**Films that contain germanium: computed surface energy and minimum direct gap**

The following surface energy and minimum direct gap of 14 films that contain germanium were calculated with CP2K 2026.2 at the PBEsol level.

| crystal | crystal structure | film | surface energy (J/m²) | minimum direct gap (eV) |
|---|---|---|---|---|
| GeSnTeSe(11-20) | R3m | 4.2 Å | 0.3 | 0.849 |
| GeTe(11-20) | R3m | 8.3 Å | 0.3 | 0.759 |
| CdGeAs2(110) | I-42d | 4.2 Å | 0.5 | 0.966 |
| Ca4SiGe(101) | P4/mmm | 8.2 Å | 0.6 | 0.868 |
| GeS2(110) | I-42d | 13.8 Å | 0.6 | 1.915 |
| Si2GeC(11-20) | R3m | 3.4 Å | 0.6 | 0.811 |
| CdGeN2(11-20) | P3m1 | 6.6 Å | 0.8 | 0.267 |
| GeO2(0001) | P3_221 | 7.6 Å | 0.9 | 2.624 |
| HfGeO4(100) | Cmmm | 9.7 Å | 1.1 | 0.518 |
| GeSnN2(010) | Ima2 | 3.8 Å | 1.1 | 1.192 |
| TiGe2O6(001) | C2/c | 5.2 Å | 1.1 | 2.825 |
| MgGeO3(11-20) | R-3 | 5.0 Å | 1.4 | 2.688 |
| HfPtGe(110) | half-Heusler | 4.3 Å | 2.0 | 0.217 |
| Ge2SiN4(010) | P2_1/m | 6.0 Å | 2.2 | 1.358 |

The minimum direct gaps span 0.217 eV (HfPtGe(110)) to 2.825 eV (TiGe2O6(001)). The surface energy and the minimum direct gap show no clear relation in this table. For the 4 crystals that contain oxygen, the mean minimum direct gap comes to 2.164 eV, while the other crystals give 0.920 eV.